## Point defects in crystals that contain oxygen: gap between filled and empty levels and maximum atomic spin moment

The following table collects calculated values of the gap between filled and empty levels and maximum atomic spin moment for 9 point defects in crystals that contain oxygen. Each value was obtained with HSE06, as implemented in the unnamed plane-wave code. Before these calculations, all structures were relaxed with r2SCAN.

\begin{tabular}{lrrrr}
\hline
crystal & crystal structure & defect & gap between filled and empty levels (eV) & max. spin moment of an atom (μB) \\
\hline
TiO2 & P4\_2/mnm & Sr-doped, cell of 48 atoms & 0.22 & 0.76 \\
Na2H6SeSO10 & P1 & Hg-doped, cell of 40 atoms & 1.32 & 0.28 \\
BaWO4 & I4\_1/a & Cs-doped, cell of 24 atoms & 0.22 & 0.23 \\
MgZn5O6 & Cm & Zn vacancy (site 2 of 5), cell of 35 atoms & 0.21 & 0.50 \\
YAlO3 & R32 & Sn-doped, cell of 40 atoms & 1.26 & 0.16 \\
V2O5 & C2/c & Mo-doped, cell of 42 atoms & 1.03 & 0.65 \\
Ca2SnO4 & Pbam & Ga-doped, cell of 56 atoms & 0.50 & 0.25 \\
Al5HO8 & P6\_3mc & Zn-doped, cell of 28 atoms & 0.53 & 0.26 \\
Ba3V2O8 & R-3m & Zr-doped, cell of 26 atoms & 1.77 & 0.44 \\
\hline
\end{tabular}

The maximum atomic spin moment and the gap between filled and empty levels appear to vary independently of each other within this set. The gap between filled and empty levels ranges from 0.21 eV for the Zn vacancy in MgZn5O6 to 1.77 eV for Zr-doped Ba3V2O8.